## Gap between filled and empty levels and defect formation energy of selenium vacancies

The gap between filled and empty levels and defect formation energy of 13 selenium vacancies fill the table below. None of these numbers is measured. The unnamed code computes them all with PBEsol.

```
crystal     crystal structure                                      defect  gap between filled and empty levels (eV)  defect formation energy (eV)
BaAl2Se2S2               Cccm                Se vacancy, cell of 41 atoms                                      2.14                           3.2
Zn2SeS                    R3m                Se vacancy, cell of 27 atoms                                      2.08                           3.1
Zn6Se5S                  P3m1  Se vacancy (site 5 of 5), cell of 35 atoms                                      1.39                           3.5
TaCu3Se4                P-43m                Se vacancy, cell of 31 atoms                                      1.29                           3.9
Zn4TeSe3                  R3m  Se vacancy (site 2 of 3), cell of 31 atoms                                      0.67                           3.6
Zn2InCuSe4              I-42m                Se vacancy, cell of 31 atoms                                      0.65                           2.6
Hf3SnSe2S6                  –         Se vacancy, sheet, cell of 35 atoms                                      0.63                           1.2
Cd5HgSe5S                  R3  Se vacancy (site 3 of 3), cell of 23 atoms                                      0.60                           2.3
Zn3Hg2Se5                 R3m  Se vacancy (site 2 of 5), cell of 29 atoms                                      0.37                           1.4
Pb7TeSe5S                 R3m  Se vacancy (site 2 of 5), cell of 41 atoms                                      0.19                           2.2
Cd6TeSe5                 P3m1  Se vacancy (site 2 of 5), cell of 35 atoms                                      0.08                           2.7
SnPb4Se5                 R-3m  Se vacancy (site 1 of 3), cell of 29 atoms                                      0.02                           2.1
GeSnSeS                   R3m                Se vacancy, cell of 27 atoms                                      0.00                           2.2
```

Where the gap between filled and empty levels is larger, the defect formation energy tends to be higher too. The trend does not hold for the Se vacancy in Hf3SnSe2S6 and the Se vacancy in Cd6TeSe5. The gap between filled and empty levels of the Se vacancy in Hf3SnSe2S6 (0.63 eV) exceeds that of the Se vacancy in Cd6TeSe5 (0.08 eV), while the defect formation energy of the Se vacancy in Hf3SnSe2S6 (1.2 eV) is lower than the 2.7 eV of the Se vacancy in Cd6TeSe5. The Se vacancy in BaAl2Se2S2 likewise defies the tendency when set against the Se vacancy in TaCu3Se4. Its gap between filled and empty levels reaches 2.14 eV, while the Se vacancy in TaCu3Se4 stops at 1.29 eV. Yet the defect formation energy of the Se vacancy in BaAl2Se2S2, 3.2 eV, is lower than that of the Se vacancy in TaCu3Se4, 3.9 eV. The Se vacancy in BaAl2Se2S2 has the largest gap between filled and empty levels in the table, 2.14 eV, while the Se vacancy in GeSnSeS has the smallest, 0.00 eV. The 3 crystals that contain tin have a mean gap between filled and empty levels of 0.22 eV, while the others average 0.95 eV. The defect energies apply to neutral defects and count atoms as exchanged with the pure elements.